Computed density and volume per atom for crystals of two elements

This table gives calculated values, not measured ones: the density and volume per atom of 18 crystals of two elements, obtained with LDA in VASP 6.6.1. The formula alone fixes the mean atomic mass, so this column is not a calculated result.

| crystal | structure | mean atomic mass (u) | density (g/cm³) | volume per atom (Å³) |
|---|---|---|---|---|
| CoW | P4/mmm | 121.39 | 16.2 | 12.4 |
| InPd2 | P6_3/mmc | 109.22 | 11.4 | 15.9 |
| HfNi5 | F-43m | 78.66 | 11.3 | 11.5 |
| PtTe2 | CdI2 type | 150.09 | 10.5 | 23.8 |
| HfP | NiAs type | 104.73 | 9.9 | 17.6 |
| In2Ag | I4/mcm | 112.50 | 8.9 | 21.0 |
| NbSn2 | Fddd | 110.11 | 8.5 | 21.5 |
| PdAs2 | C2/c | 85.42 | 7.5 | 18.9 |
| CoO | R-3m | 37.47 | 7.4 | 8.4 |
| AlAg | CsCl type | 67.43 | 7.1 | 15.8 |
| TiCo | WC type | 53.40 | 7.0 | 12.6 |
| PtSi4 | Ccce | 61.48 | 6.8 | 15.0 |
| CaTe | CsCl type | 83.84 | 5.0 | 27.8 |
| TiB | Pnma | 29.34 | 4.8 | 10.2 |
| Al8Co3 | C2/m | 35.70 | 4.6 | 12.8 |
| GeO2 | P4_12_12 | 34.88 | 4.2 | 13.7 |
| GeO2 | P6_422 | 34.88 | 3.6 | 16.1 |
| Mg7Cd | P-6m2 | 35.32 | 2.8 | 21.0 |

The highest density belongs to CoW (16.2 g/cm³), the lowest to Mg7Cd (2.8 g/cm³). In general, the mean atomic mass rises with the density, although not in every case. Counter to this tendency, the mean atomic mass of HfNi5 (78.66 u) is lower than that of NbSn2 (110.11 u), even though the density of HfNi5 is higher (11.3 g/cm³ vs 8.5 g/cm³). Density equals the mean atomic mass over the volume per atom. For NbSn2 the volume per atom is 21.5 Å³, for HfNi5 it is 11.5 Å³, and this gap is large enough that NbSn2 ends up less dense despite its heavier atoms. Another exception involves CoO and CaTe. The density of CoO is higher than that of CaTe, at 7.4 g/cm³ versus 5.0 g/cm³, but its mean atomic mass of 37.47 u is lower than the 83.84 u of CaTe. CaTe is less dense than CoO even though its atoms are heavier on average. They occupy more space (27.8 Å³ per atom against 8.4 Å³), and that explains the result. Averaged over the 3 crystals that contain oxygen, the density is 5.1 g/cm³, compared with 8.2 g/cm³ for the rest. Volumes from LDA tend to come out slightly below measured values, which makes the densities slightly too high.